Calculated minimum direct gaps: crystals that contain silver

For 7 crystals that contain silver, we calculated the minimum direct gaps with WC, using GPAW. The results are collected in the table. Before these calculations, the structures had been relaxed with another method, PBEsol. You do not need a calculation for the mean atomic mass: it is determined by the formula alone.

```
crystal,structure,mean atomic mass (u),minimum direct gap (eV)
LiIn2AgS4,I-4,59.09,1.22
Ag6HgCl8,Fm-3m,75.43,0.75
CuAgO,Cmme,62.47,0.30
Sc2CuAgS4,I-4,48.70,1.58
NaAgB2Se4,I422,58.55,1.04
AgAsO2,C2,53.70,2.51
Li3AgPCl,R3m,32.52,2.12
```

The minimum direct gap ranges from 0.30 eV for CuAgO to 2.51 eV for AgAsO2. If you compare the mean atomic mass and the minimum direct gap column, you will see that a higher mean atomic mass mostly goes with a smaller minimum direct gap. Not every pair fits. Take LiIn2AgS4 (mean atomic mass 59.09 u, minimum direct gap 1.22 eV) and NaAgB2Se4 (mean atomic mass 58.55 u, minimum direct gap 1.04 eV): LiIn2AgS4 has the higher mean atomic mass, yet its minimum direct gap is larger. Keep in mind that these results do not show whether every crystal here can actually be made, and some are known only from calculations.